All values of density of states near the Fermi level and maximum shift of a host atom in the table refer to 13 point defects in crystals that contain tungsten and were computed with VASP 6.6.1 at the PBE level.

<table>
<tr><th>crystal</th><th>crystal structure</th><th>defect</th><th>DOS within 0.4 eV of the Fermi level (states/eV per atom)</th><th>max. shift of a host atom (Å)</th></tr>
<tr><td>TiAl6W</td><td>P4/mmm</td><td>W-on-Ti antisite, cell of 32 atoms</td><td>0.358</td><td>0.04</td></tr>
<tr><td>TaWN2</td><td>P3m1</td><td>N vacancy (next to 3 Ta and 1 W), +0.8% biaxial strain in the (0001) plane, cell of 31 atoms</td><td>0.479</td><td>0.84</td></tr>
<tr><td>WMoSi4</td><td>P4/mmm</td><td>Mo vacancy, cell of 23 atoms</td><td>0.187</td><td>0.05</td></tr>
<tr><td>TiWC2</td><td>R-3m</td><td>W vacancy, cell of 27 atoms</td><td>0.308</td><td>0.09</td></tr>
<tr><td>RuWN2</td><td>P3m1</td><td>N vacancy (next to 1 Ru and 3 W), cell of 35 atoms</td><td>0.631</td><td>0.17</td></tr>
<tr><td>Ru3WO8</td><td>P2/m</td><td>C interstitial, cell of 25 atoms</td><td>0.488</td><td>1.09</td></tr>
<tr><td>WSi2</td><td>I4/mmm</td><td>H interstitial, +1% biaxial strain in the (001) plane, cell of 28 atoms</td><td>0.150</td><td>0.15</td></tr>
<tr><td>Ta2WMoN4</td><td>P-6m2</td><td>W vacancy, cell of 31 atoms</td><td>0.369</td><td>0.19</td></tr>
<tr><td>PtIrW2</td><td>Pmm2</td><td>Pt-on-W antisite (site 2 of 2), cell of 32 atoms</td><td>0.611</td><td>0.04</td></tr>
<tr><td>ZrW2</td><td>cubic Laves</td><td>Zr vacancy, cell of 23 atoms</td><td>0.771</td><td>0.02</td></tr>
<tr><td>W2C</td><td>Pbcn</td><td>N interstitial, cell of 25 atoms</td><td>0.508</td><td>0.15</td></tr>
<tr><td>W3MoSi8</td><td>P2/m</td><td>W vacancy (site 2 of 2), cell of 23 atoms</td><td>0.120</td><td>0.08</td></tr>
<tr><td>Nb2WCN2</td><td>P3m1</td><td>Nb vacancy (next to 3 C and 3 N), cell of 23 atoms</td><td>0.228</td><td>0.12</td></tr>
</table>

The data do not reveal a clear dependence of the maximum shift of a host atom on the density of states near the Fermi level. The maximum shift of a host atom ranges from 0.02 Å for the Zr vacancy in ZrW2 to 1.09 Å for the C interstitial in Ru3WO8.